Given: the density and lattice parameter a of 15 crystals with the half-Heusler structure, as calculated with PET-OMAD-S in UPET. Only the mean atomic mass is taken from the formula. The calculations do not supply it.

\begin{tabular}{lrrr}
\hline
crystal & density (g/cm³) & mean atomic mass (u) & a (Å) \\
\hline
YPtAs & 9.35 & 119.6 & 6.342 \\
HfInAu & 12.49 & 163.4 & 6.388 \\
MgCuBi & 7.76 & 98.9 & 6.333 \\
TiRuTe & 8.19 & 92.2 & 6.075 \\
LuHgSn & 10.53 & 164.8 & 6.780 \\
HfNF & 10.49 & 70.5 & 5.116 \\
PbClF & 6.34 & 87.2 & 6.498 \\
InCdGe & 6.76 & 100.0 & 6.655 \\
KNaO & 2.40 & 26.0 & 6.000 \\
NbNiSi & 6.75 & 59.9 & 5.614 \\
YAuSn & 9.19 & 134.9 & 6.637 \\
AlInCu & 6.32 & 68.4 & 5.998 \\
InIrBi & 12.58 & 172.0 & 6.484 \\
ZrInAu & 10.12 & 134.3 & 6.420 \\
TiInAu & 9.79 & 119.9 & 6.249 \\
\hline
\end{tabular}

At 6.780 Å, the lattice parameter a of LuHgSn is the largest. At 5.116 Å, that of HfNF is the smallest. As a tendency, the mean atomic mass is higher where the lattice parameter a is larger. Compare PbClF and TiInAu: PbClF has the larger lattice parameter a (6.498 Å, 6.249 Å), but the lower mean atomic mass (87.2 u, 119.9 u). The tendency fails for InCdGe and HfInAu too. With 6.655 Å against 6.388 Å, the lattice parameter a of InCdGe is larger, yet its mean atomic mass, 100.0 u, is lower than the 163.4 u found for HfInAu. HfInAu and MgCuBi have nearly the same lattice parameter a (6.388 Å and 6.333 Å), but their mean atomic mass differs clearly: 163.4 u against 98.9 u.